**Band gap and formation energy for a set of crystals that contain scandium**

Using VASP 6.6.1 with PBE, we obtained the band gap and formation energy of 14 crystals that contain scandium, listed below.

\begin{tabular}{lrrr}
\hline
crystal & structure & band gap (eV) & formation energy (eV/atom) \\
\hline
Sc2AlGaAs4 & P4/mmm & 0.0 & -0.67 \\
Sc2TaNbO8 & P1 & 2.6 & -3.07 \\
Sc6GaN7 & Immm & 0.3 & -1.62 \\
YScAlN3 & Pm & 0.7 & -1.43 \\
Sc4AlInSb6 & Cm & 0.9 & -0.32 \\
ScGaO3 & P6\_3/mmc & 2.7 & -2.68 \\
Sc5InN6 & R32 & 1.2 & -1.46 \\
ScTaC2 & P6\_3/mmc & 0.0 & -0.62 \\
ScNbInC & P6\_3mc & 0.0 & -0.59 \\
ScInSe3 & Cm & 0.6 & -1.04 \\
Sc2Cu3Ru3C2 & Pmmm & 0.0 & -0.08 \\
ScAl3Ga2N6 & C2/m & 2.8 & -0.88 \\
ScGeSbTe4 & Cmme & 0.0 & -0.38 \\
ScTa2InO8 & P2 & 3.5 & -2.78 \\
\hline
\end{tabular}

The formation energy is highest for Sc2Cu3Ru3C2 (-0.08 eV/atom) and lowest for Sc2TaNbO8 (-3.07 eV/atom). The formation energy and the band gap broadly move in opposite directions: where the formation energy is higher, the band gap is mostly smaller. Compare Sc4AlInSb6 and Sc2AlGaAs4: the formation energy is higher for Sc4AlInSb6 (-0.32 eV/atom against -0.67 eV/atom), while the band gap of Sc4AlInSb6 is larger (0.9 eV against 0.0 eV). ScAl3Ga2N6 and Sc6GaN7 do not follow the tendency either, since ScAl3Ga2N6 has the higher formation energy (-0.88 eV/atom vs. -1.62 eV/atom) while its band gap is larger than that of Sc6GaN7 (2.8 eV vs. 0.3 eV). The 3 crystals that contain oxygen have a mean formation energy of -2.84 eV/atom, compared with -0.83 eV/atom for the rest.